## Table of mean nearest-neighbour distance and surface energy for films that contain silicon

The table holds the mean nearest-neighbour distance and surface energy of 9 films that contain silicon. All values are my own calculations with r2SCAN, run in VASP.

| crystal | crystal structure | film | mean nearest-neighbour distance (Å) | surface energy (J/m²) |
|---|---|---|---|---|
| Ca2Si(111) | antifluorite | 12.4 Å | 3.10 | 0.547 |
| BaMgSi(100) | P4/nmm | 6.9 Å | 2.91 | 0.882 |
| TiSiGe(100) | Fdd2 | 4.9 Å | 2.35 | 1.137 |
| MgSiO3(0001) | R-3 | 9.1 Å | 1.80 | 1.252 |
| Ni2Si(111) | antifluorite | 9.1 Å | 2.25 | 1.549 |
| ZrCuSiP(100) | P4/nmm | 3.6 Å | 2.37 | 1.644 |
| Ni2MoSi3(11-20) | R3m | 5.6 Å | 2.30 | 1.959 |
| TiTa2Si3Ge3(001) | C2 | 20.0 Å | 2.59 | 2.276 |
| ZrTiPt2Si2(100) | Pmn2_1 | 5.8 Å | 2.49 | 2.336 |

ZrTiPt2Si2(100) has the highest surface energy in the table, 2.336 J/m², and Ca2Si(111) the lowest, 0.547 J/m². Knowing the surface energy of a crystal in this table tells me little about its mean nearest-neighbour distance.